# Computed band gap and effective hole mass across crystals of three elements

The table lists the band gap and effective hole mass of 9 crystals of three elements, calculated with LAK in VASP 6.6.1. All structures were relaxed with PBE before these calculations. The mean atomic mass is derived from the formula of each crystal and is not a calculated quantity.

```
crystal   structure  mean atomic mass (u)  band gap (eV)  hole mass (mₑ)
V3Sb3N8          Pm                 45.01            0.9            0.83
Sc2AlN3        Immm                 26.49            1.2            0.43
TiRuO3          R3c                 39.39            0.7            1.08
Ag3BiSe3        R3c                109.93            1.1            0.43
Sr3Ti2O7     I4/mmm                 39.22            2.4            1.44
GeSnO3         Amm2                 47.87            1.7            1.57
ZrGeO4       P2_1/c                 37.98            3.2            1.94
MgSiO3         C2/c                 20.08            5.3            3.48
GeSnO4       Pmn2_1                 42.56            1.6            1.56
```

Crystals that contain oxygen, 6 in number, average an effective hole mass of 1.84 mₑ. The rest average 0.56 mₑ. The band gap and the effective hole mass generally rise together across the table. The tendency does not hold for Sc2AlN3 and TiRuO3. The band gap of Sc2AlN3 is larger, 1.2 eV against 0.7 eV, but its effective hole mass, 0.43 mₑ, is smaller than that of TiRuO3, 1.08 mₑ.